Using VASP with HSE03, we calculated the band gaps for 12 crystals that contain silver. The table shows what came out. Before these calculations, the structures were relaxed with a different method, PBE. Note for the mean atomic mass: it comes from the formula alone, not from the calculations.

| crystal | structure | mean atomic mass (u) | band gap (eV) |
|---|---|---|---|
| CoAgP4 | P2_1/c | 48.4 | 0.000 |
| YAgSO | I-4m2 | 61.2 | 0.748 |
| Ag2O | Pn-3m | 77.2 | 0.877 |
| In2CuAgS4 | I-4 | 66.2 | 0.964 |
| LaAgSO | I-4m2 | 73.7 | 1.138 |
| Ag4SeS | Amm2 | 90.4 | 1.222 |
| CuAgCl2 | P-4m2 | 60.6 | 1.784 |
| CuAg3Cl4 | P-43m | 66.1 | 1.894 |
| AgCl | zinc blende | 71.7 | 2.507 |
| Al2CuAgS4 | I-4 | 44.2 | 2.699 |
| KAgBr2 | P-3m1 | 76.7 | 3.338 |
| LiTa2AgO6 | R3 | 57.3 | 3.514 |

Of the crystals in the table, LiTa2AgO6 has the largest band gap, at 3.514 eV, and CoAgP4 has the smallest band gap, at 0.000 eV. Sorting by band gap leaves the mean atomic mass without a clear pattern.